**Calculated minimum direct gap, electronic permittivity, effective hole mass and Poisson's ratio for crystals that contain oxygen**

Below are 6 crystals that contain oxygen. For each one, the table gives minimum direct gap, electronic permittivity, effective hole mass and Poisson's ratio. The values come from r2SCAN calculations in the unnamed plane-wave code.

| crystal | minimum direct gap (eV) | electronic relative permittivity | hole mass (mₑ) | Poisson's ratio |
|---|---|---|---|---|
| BaSrTi2O6 (Fm-3m) | 2.21 | 5.85 | 1.17 | 0.2321 |
| SiGeO4 (Cmmm) | 4.06 | 3.61 | 1.27 | 0.2337 |
| TiGeO4 (Cmmm) | 1.71 | 5.38 | 1.67 | 0.2660 |
| Sc2AlInO6 (R3) | 4.59 | 4.09 | 1.67 | 0.3059 |
| LiNbO3 (R3c) | 4.08 | 4.90 | 1.92 | 0.2595 |
| BaO2 (I4/mmm) | 2.69 | 3.36 | 2.87 | 0.2798 |

Sort the crystals by effective hole mass. The Poisson's ratio then mostly rises along the list. So a larger effective hole mass tends to go with a higher Poisson's ratio. LiNbO3 and Sc2AlInO6 are one exception. The effective hole mass of LiNbO3 is larger (1.92 mₑ against 1.67 mₑ). But its Poisson's ratio is lower (0.2595 against 0.3059).